**Crystals of the NiAs type that contain tellurium: calculated lattice parameter a, basal-plane Drude plasma energy, basal-plane product of resistivity and mean free path and electron mean free path at 300 K**

The table lists the lattice parameter a, basal-plane Drude plasma energy, basal-plane product of resistivity and mean free path and electron mean free path at 300 K of 6 crystals of the NiAs type that contain tellurium, calculated at the PBEsol level with the unnamed code.

| crystal | a (Å) | basal-plane Drude plasma energy (eV) | basal-plane product of resistivity and mean free path (×10⁻¹⁶ Ω m²) | electron mean free path at 300 K (nm) |
|---|---|---|---|---|
| PtTe | 4.22 | 6.5 | 10.56 | 4 |
| RhTe | 4.01 | 5.4 | 11.36 | 5 |
| CoTe | 3.85 | 4.8 | 10.25 | 6 |
| ScTe | 4.04 | 2.9 | 21.82 | 4 |
| ZrTe | 3.69 | 2.6 | 35.80 | 12 |
| LaTe | 4.39 | 2.6 | 32.84 | 6 |

The largest basal-plane product of resistivity and mean free path in the table, 35.80 ×10⁻¹⁶ Ω m², belongs to ZrTe, and the smallest, 10.25 ×10⁻¹⁶ Ω m², to CoTe. In general, the basal-plane product of resistivity and mean free path is smaller where the basal-plane Drude plasma energy is higher, although the relation is not strict. One departure from the trend concerns PtTe and CoTe: the basal-plane Drude plasma energy of PtTe is higher (6.5 eV versus 4.8 eV), yet its basal-plane product of resistivity and mean free path (10.56 ×10⁻¹⁶ Ω m²) is larger than that of CoTe (10.25 ×10⁻¹⁶ Ω m²).